This table holds calculated volume per atom, band gap, extinction coefficient at 193 nm and reflectance at 589 nm for 12 crystals that contain nitrogen. The method is r2SCAN, the program VASP.

```
crystal	volume per atom (Å³)	band gap (eV)	extinction coefficient at 193 nm	reflectance at 589 nm (%)
CuCNO (P6_3mc)	12.2	1.7	1.03	13
ZnCdC2N4 (P-3m1)	11.9	2.7	1.17	14
ZnCN2 (R-3m)	10.6	2.5	1.33	15
SiN2 (Pa-3)	7.3	5.8	0.01	15
LuScC3N6 (Cm)	11.5	2.3	1.10	17
ScGa3N4 (P-43m)	12.2	2.8	2.05	19
GaN (zinc blende)	11.4	2.1	0.91	19
Sc3Ga5N8 (I-4m2)	12.6	2.5	1.99	20
CsCd4AsN2 (P4/mmm)	22.6	0.0	1.44	32
Lu3AlN (Pm-3m)	19.7	0.0	1.59	54
Y3AlN (Pm-3m)	21.7	0.0	1.63	55
Zr3VN4 (Pm-3m)	11.6	0.0	1.58	60
```

Crystals with a higher extinction coefficient at 193 nm mostly have a larger volume per atom as well. ScGa3N4 and CsCd4AsN2 run against this: ScGa3N4 has the higher extinction coefficient at 193 nm (2.05 against 1.44), yet its volume per atom is smaller (12.2 Å³ against 22.6 Å³). The 3 crystals that contain scandium have a mean extinction coefficient at 193 nm of 1.71, the others one of 1.19.